This table lists the mean nearest-neighbour distance, shear modulus and elastic constant C33 of 14 crystals of space group P3m1. The values were calculated with PET-OMat-S in UPET 0.3.1.

\begin{tabular}{lrrr}
\hline
crystal & mean nearest-neighbour distance (Å) & shear modulus (GPa) & C33 (GPa) \\
\hline
ZrNb4VN6 & 2.19 & 89 & 353.5 \\
RuW3N4 & 2.01 & 68 & 610.0 \\
Ti2VSiC4 & 1.95 & 64 & 229.7 \\
Al3CoAg & 2.50 & 61 & 209.9 \\
AlRh & 2.54 & 59 & 324.1 \\
TiTa2CrN4 & 1.96 & 49 & 318.1 \\
Al4Ni3Cu2Ir & 2.42 & 47 & 271.8 \\
CoCu5Ag2 & 2.57 & 41 & 205.2 \\
AlInNi2Cu2 & 2.52 & 37 & 214.4 \\
Ge4SnC & 2.29 & 27 & 125.5 \\
Ga4In2Sb3As3 & 2.61 & 27 & 98.5 \\
CdSnP2 & 2.54 & 22 & 98.7 \\
ZnCdSe2 & 2.54 & 19 & 91.3 \\
In4Sb3P & 2.76 & 19 & 82.6 \\
\hline
\end{tabular}

The mean nearest-neighbour distance ranges from 1.95 Å for Ti2VSiC4 to 2.76 Å for In4Sb3P. When the mean nearest-neighbour distance is larger, the elastic constant C33 is usually lower. Comparing AlRh and Ge4SnC shows an exception. The mean nearest-neighbour distance is larger for AlRh (2.54 Å) than for Ge4SnC (2.29 Å). The elastic constant C33, however, is higher for AlRh (324.1 GPa) than for Ge4SnC (125.5 GPa).